I calculated the densities of 6 crystals of the CdI2 type with BLYP+D3, using VASP, and put the results in the table below. The mean atomic mass isn't a calculated result. It follows directly from the formula.

```
crystal,mean atomic mass (u),density (g/cm³)
PtS2,86.4,8.12
TaSe2,113.0,8.09
TaS2,81.7,6.76
FeI2,103.2,5.19
SnS2,60.9,4.20
VS2,38.4,3.50
```

- Crystals with a higher density mostly have a higher mean atomic mass as well, though not in every case.
- I'd point to PtS2 and TaSe2 as one exception. The density is 8.12 g/cm³ for PtS2 and 8.09 g/cm³ for TaSe2, while the mean atomic mass is 86.4 u for PtS2 and 113.0 u for TaSe2, so the mean atomic mass of PtS2 is lower despite its higher density.
- I get the highest density for PtS2, 8.12 g/cm³, and the lowest density for VS2, 3.50 g/cm³.